This entry gives the calculated lattice parameter a, Fermi velocity and maximum atomic spin moment for 14 crystals with the Heusler structure that contain palladium, obtained with PBEsol in VASP.

```
crystal	a (Å)	mean Fermi velocity (×10⁵ m/s)	max. spin moment of an atom (μB)
MnInPd2	6.3078	7.04	3.87
MnAlPd2	6.0922	6.45	3.72
MnGaPd2	6.0980	6.43	3.75
LiMnPd2	6.0141	6.39	3.83
MnPd2Sn	6.3228	6.37	3.85
MnPd2Ge	6.1208	5.61	3.76
MnPd2As	6.1855	5.52	3.86
MnPd2Sb	6.3661	5.34	3.90
FePd2Pt	6.1204	2.97	3.21
FePd2Rh	6.0636	2.56	3.13
FePd2Ir	6.0849	2.40	3.06
AgPd2Ru	6.2277	2.25	1.82
FeCoPd2	5.9460	2.16	3.07
CaHoPd2	6.9218	1.01	3.54
```

As a rule, the Fermi velocity is higher where the maximum atomic spin moment is larger, with some exceptions. MnPd2Sb runs against this trend. Its maximum atomic spin moment is larger than that of MnAlPd2 (3.90 μB against 3.72 μB), yet its Fermi velocity is lower (5.34 ×10⁵ m/s against 6.45 ×10⁵ m/s). A further exception involves MnPd2As and MnGaPd2: MnPd2As has the larger maximum atomic spin moment (3.86 μB against 3.75 μB), yet its Fermi velocity of 5.52 ×10⁵ m/s is lower than the 6.43 ×10⁵ m/s of MnGaPd2. The maximum atomic spin moment ranges from 1.82 μB for AgPd2Ru to 3.90 μB for MnPd2Sb.